### Maximum shift of a host atom, outward shift of the neighbours and defect formation energy for a set of magnesium vacancies in crystals that contain magnesium

VASP 6.6.1 was used to compute the maximum shift of a host atom, outward shift of the neighbours and defect formation energy of 8 magnesium vacancies in crystals that contain magnesium with PBEsol. The table collects the results.

| crystal | crystal structure | defect | max. shift of a host atom (Å) | mean outward shift of neighbours (Å) | defect formation energy (eV) |
|---|---|---|---|---|---|
| Mg | hcp | Mg vacancy, cell of 35 atoms | 0.03 | 0.0 | 0.899 |
| LuMg6Sc | P-6m2 | Mg vacancy (site 1 of 2), cell of 23 atoms | 0.11 | 0.0 | 1.488 |
| Mg2CdHgTe4 | Pm | Mg vacancy (site 2 of 2), cell of 31 atoms | 0.33 | -0.3 | 3.562 |
| MgZn3S4 | P3m1 | Mg vacancy, cell of 31 atoms | 0.12 | -0.1 | 5.476 |
| MgCd2S3 | P3m1 | Mg vacancy, cell of 23 atoms | 0.17 | 0.0 | 5.762 |
| MgZn3O4 | P3m1 | Mg vacancy, cell of 31 atoms | 0.21 | 0.2 | 8.247 |
| Mg2Zn3O5 | R3m | Mg vacancy (site 1 of 2), cell of 29 atoms | 0.30 | 0.3 | 8.426 |
| MgTaNbO6 | P-42_1m | Mg vacancy, cell of 35 atoms | 0.15 | 0.1 | 8.979 |

Sort the crystals by outward shift of the neighbours, and the defect formation energy mostly climbs along with it. Not every crystal fits. The Mg vacancy in Mg has a larger outward shift of the neighbours than the Mg vacancy in Mg2CdHgTe4, 0.0 Å against -0.3 Å. Yet its defect formation energy is lower, 0.899 eV against 3.562 eV. The same happens with the Mg vacancy in LuMg6Sc and the Mg vacancy in MgZn3S4. Of the two, the Mg vacancy in LuMg6Sc has the larger outward shift of the neighbours (0.0 Å against -0.1 Å). Its defect formation energy, though, is lower: 1.488 eV against 5.476 eV. Group the crystals by whether they contain oxygen. The 3 that do have a mean defect formation energy of 8.551 eV. The others have 3.437 eV.